Point defects in crystals that contain selenium: distance to the site's neighbours, maximum gap near the Fermi level and substitution energy

For 7 point defects in crystals that contain selenium, the table gives the distance to the site's neighbours, maximum gap near the Fermi level and substitution energy as PBEsol calculations in VASP yield them.

| crystal | crystal structure | defect | mean distance to neighbours (Å) | max. gap near the Fermi level (eV) | substitution energy (eV) |
|---|---|---|---|---|---|
| BiSbSe3 | – | Mg-doped, sheet, cell of 20 atoms | 2.78 | 0.628 | -1.039 |
| Cd6Se5S | P3m1 | As-doped, cell of 36 atoms | 2.58 | 0.364 | 2.007 |
| Cd2SeS | P3m1 | As-doped, cell of 36 atoms | 2.57 | 0.401 | 2.050 |
| MgSe | zinc blende | Fe-doped, cell of 54 atoms | 2.45 | 1.211 | 2.975 |
| MgZnSe2 | P3m1 | P-doped, cell of 36 atoms | 2.38 | 1.536 | 2.311 |
| ZnCd3TeSe3 | P3m1 | Cl-doped, cell of 32 atoms | 2.72 | 0.570 | 0.407 |
| Cd4TeSe3 | P3m1 | Al-doped, cell of 32 atoms | 2.59 | 0.409 | 0.308 |

Of all entries, Mg-doped BiSbSe3 shows the largest distance to the site's neighbours (2.78 Å), while P-doped MgZnSe2 shows the smallest (2.38 Å). As a rule, the crystals with the larger distance to the site's neighbours show the lower substitution energy. Compare Fe-doped MgSe with P-doped MgZnSe2: the distance to the site's neighbours of Fe-doped MgSe, 2.45 Å, exceeds that of P-doped MgZnSe2, 2.38 Å, yet the substitution energy of Fe-doped MgSe, 2.975 eV, is higher than the 2.311 eV of P-doped MgZnSe2. With almost equal distance to the site's neighbours (2.58 Å for As-doped Cd6Se5S, 2.59 Å for Al-doped Cd4TeSe3), the two crystals still reach quite different values of substitution energy, 2.007 eV and 0.308 eV. These energies describe neutral defects, for atoms exchanged with the pure elements.